We calculate the Debye temperature and volume per atom of 6 crystals that contain fluorine. We use PBEsol and run the calculations in GPAW. The table below shows the results.

```
crystal         structure  elastic Debye temperature (K)  volume per atom (Å³)
Ca4H7F              P-43m                         581.06                  13.0
KNiF3    cubic perovskite                         456.99                  12.8
CaHgF4             P4/mmm                         295.58                  13.8
CsCdF3   cubic perovskite                         276.83                  17.7
Cs2SnF6             Fm-3m                         141.94                  21.0
In2SnF6             Fm-3m                         141.69                  17.5
```

The Debye temperature and the volume per atom tend to move in opposite directions. A higher Debye temperature usually goes with a smaller volume per atom. An exception is Ca4H7F against KNiF3: Ca4H7F has the higher Debye temperature of the two (581.06 K against 456.99 K), yet its volume per atom of 13.0 Å³ is larger than that of KNiF3 (12.8 Å³). The volume per atom ranges from 12.8 Å³ for KNiF3 to 21.0 Å³ for Cs2SnF6.